Calculated minimum optical phonon frequency, maximum zone-centre phonon frequency without LO shift and lattice parameter c for crystals of space group P6/mmm that contain boron

This section reports calculated values of the minimum optical phonon frequency, maximum zone-centre phonon frequency without LO shift and lattice parameter c for 7 crystals of space group P6/mmm that contain boron. All calculations were carried out in SIESTA 5.4.2 at the LDA level.

```
crystal  min. optical phonon at Γ (cm⁻¹)  max. phonon at Γ, no LO shift (cm⁻¹)  c (Å)
MgB2                              357.90                                700.63  3.470
HfB2                              462.24                                848.87  3.423
NbB2                              440.77                                828.24  3.266
TaB2                              417.51                                836.41  3.250
AlB2                              311.06                               1021.66  3.232
VB2                               488.33                                967.31  2.969
MnB2                              397.89                                927.81  2.839
```

The largest lattice parameter c in the table belongs to MgB2 (3.470 Å), whereas the smallest lattice parameter c is found for MnB2 (2.839 Å). The lattice parameter c and the maximum zone-centre phonon frequency without LO shift show a broad tendency to run in opposite directions. Crystals with a larger lattice parameter c mostly have a lower maximum zone-centre phonon frequency without LO shift. Against this tendency, AlB2 has a larger lattice parameter c than MnB2 (3.232 Å and 2.839 Å) but a higher maximum zone-centre phonon frequency without LO shift (1021.66 cm⁻¹ and 927.81 cm⁻¹). Along the series VB2 2.969 Å, NbB2 3.266 Å, TaB2 3.250 Å, in which a single element is replaced by the next one down its group, the lattice parameter c does not change monotonically. A similar lattice parameter c does not imply a similar maximum zone-centre phonon frequency without LO shift. For TaB2 and AlB2, the lattice parameter c is 3.250 Å and 3.232 Å, respectively, while the maximum zone-centre phonon frequency without LO shift is 836.41 cm⁻¹ and 1021.66 cm⁻¹.